# Computed band gap and mean nearest-neighbour distance of crystals that contain phosphorus

The table lists 8 crystals that contain phosphorus together with their band gap and mean nearest-neighbour distance, calculated with PBE in Quantum ESPRESSO. No calculation enters the mean atomic mass, which is given by the formula of each crystal.

| crystal | structure | mean atomic mass (u) | band gap (eV) | mean nearest-neighbour distance (Å) |
|---|---|---|---|---|
| Al2GaInP4 | R3m | 45 | 1.234 | 2.40 |
| Al5SbAs3P | Imm2 | 51 | 1.102 | 2.49 |
| GaBPN | P3m1 | 31 | 0.442 | 1.79 |
| AlGa4P4N | Cm | 44 | 0.442 | 2.22 |
| MoP | P6_3/mmc | 63 | 0.000 | 2.46 |
| Zn4P2S | P4/mmm | 51 | 0.000 | 2.50 |
| In4As3P | P3m1 | 89 | 0.000 | 2.64 |
| TaNbP2 | Pmc2_1 | 84 | 0.000 | 2.43 |

The mean nearest-neighbour distance ranges from 1.79 Å for GaBPN to 2.64 Å for In4As3P. A higher mean atomic mass goes, as a rule, with a larger mean nearest-neighbour distance. The tendency does not hold for TaNbP2 and Zn4P2S. With a mean atomic mass of 84 u, TaNbP2 exceeds Zn4P2S (51 u), but the mean nearest-neighbour distance of TaNbP2, 2.43 Å, is smaller than that of Zn4P2S, 2.50 Å. Calculations of this kind do not establish whether all of these crystals can be made. Some of them exist only on paper.